## Table of density of states near the Fermi level and formation energy for crystals that contain copper

This table gives calculated values of the density of states near the Fermi level and formation energy for 11 crystals that contain copper, obtained with PBEsol in the unnamed code. The mean atomic mass follows from the formula of each crystal and therefore does not depend on the calculations.

| crystal | structure | DOS within 0.2 eV of the Fermi level (states/eV per atom) | mean atomic mass (u) | formation energy (eV/atom) |
|---|---|---|---|---|
| CuMoF6 | R-3 | 0.758 | 34 | -2.1225 |
| Cu3SbS4 | I-42m | 0.265 | 55 | -0.2673 |
| AlCu6Sn | Pmm2 | 0.278 | 66 | -0.0972 |
| TiNbCu2 | Pmmm | 0.909 | 67 | -0.0008 |
| AlGaCuSe4 | I-4 | 0.681 | 68 | -0.4985 |
| Al2CuRu3 | P-3m1 | 1.071 | 70 | -0.2568 |
| Ni3Cu3Sn2 | Pmm2 | 0.509 | 76 | -0.1147 |
| Zr2Cu | I4/mmm | 0.619 | 82 | -0.1387 |
| CuRu | P3m1 | 1.073 | 82 | 0.2485 |
| AlCuIrRu | P3m1 | 0.648 | 96 | -0.0743 |
| CuPt4Ir | I422 | 1.172 | 173 | 0.2868 |

The formation energy is highest for CuPt4Ir (0.2868 eV/atom) and lowest for CuMoF6 (-2.1225 eV/atom). Crystals with a higher mean atomic mass tend to have a higher formation energy. The tendency does not hold for Zr2Cu and TiNbCu2. The mean atomic mass of Zr2Cu, 82 u, is higher than that of TiNbCu2, 67 u, but its formation energy, -0.1387 eV/atom, is lower than the -0.0008 eV/atom of TiNbCu2.